We ran SevenNet-l3i5 calculations in SevenNet 0.13.0 for 14 crystals with the fcc structure. The table shows the resulting volume per atom, density, elastic constant C11 and elastic constant C12.

| crystal | volume per atom (Å³) | density (g/cm³) | C11 (GPa) | C12 (GPa) |
|---|---|---|---|---|
| Sr | 54.790 | 2.66 | 14 | 8.0 |
| Ca | 42.275 | 1.57 | 20 | 12.7 |
| In | 27.628 | 6.90 | 30 | 32.8 |
| Th | 32.116 | 12.00 | 82 | 44.9 |
| Sb | 27.388 | 7.38 | 50 | 56.6 |
| Al | 16.469 | 2.72 | 104 | 62.0 |
| Co | 10.939 | 8.95 | 132 | 83.3 |
| Ag | 18.069 | 9.91 | 111 | 84.3 |
| Ti | 17.331 | 4.59 | 114 | 108.9 |
| Fe | 10.658 | 8.70 | 139 | 114.6 |
| Pd | 15.462 | 11.43 | 204 | 147.2 |
| Ni | 10.832 | 9.00 | 283 | 183.3 |
| Tc | 14.644 | 11.10 | 351 | 266.1 |
| Ir | 14.557 | 21.93 | 462 | 300.5 |

- As a rule, a higher elastic constant C11 comes with a smaller volume per atom. There may be exceptions.
- The trend is not strict. For Tc the elastic constant C11 is 351 GPa, for Fe it is 139 GPa. So Tc has the higher elastic constant C11. But the volume per atom of Tc (14.644 Å³) is larger than that of Fe (10.658 Å³).
- Of all crystals in the table, Sr has the largest volume per atom (54.790 Å³). Fe has the smallest volume per atom (10.658 Å³).